### The minimum optical phonon frequency, elastic constant C44, volume per atom and bulk modulus of crystals that contain scandium

The table below collects the minimum optical phonon frequency, elastic constant C44, volume per atom and bulk modulus of 14 crystals that contain scandium, all of which were calculated with SevenNet-l3i5 in SevenNet 0.13.0.

```
crystal    structure  min. optical phonon at Γ (cm⁻¹)  C44 (GPa)  volume per atom (Å³)  bulk modulus (GPa)
ScSbO4           I-4                            77.08         12                 27.19                  19
LaScIn6       P4/mmm                            47.03         15                 25.30                  52
BaSc4Si3      P4/mmm                            65.77         28                 24.22                  64
ScTi2BiO6         R3                            72.40         31                 11.92                 143
Sc3ZnO         Pm-3m                           -36.25         36                 16.84                  86
Sc6O           P-31m                           122.99         40                 20.29                 137
ScGaBi2O6         R3                            78.88         44                 13.19                 102
Sc2ZnPbO6      P-6m2                           -90.79         55                 13.00                 144
Sc2ZnGeN4      P-6m2                            43.93         61                 12.61                 158
ScInO3           R-3                           131.73         66                 12.61                 160
Sc2ZnO4       spinel                           109.90         80                 12.19                 144
Sc3AlO6           R3                           198.98         85                 11.08                 178
LaScAl2O6     P4/mmm                          -248.51         90                 10.35                 199
LaScAl2O6      Fm-3m                          -298.74        133                 10.42                 205
```

Within this set, Sc3AlO6 has the highest minimum optical phonon frequency, at 198.98 cm⁻¹, whereas LaScAl2O6 (Fm-3m) has the lowest minimum optical phonon frequency, at -298.74 cm⁻¹. The volume per atom offers little guidance as to the minimum optical phonon frequency here, since the two show no clear connection across the table.

Where the table of phonon frequencies contains a negative value, this stands for an imaginary frequency. A structure with such a mode is not stable in the form in which it was calculated.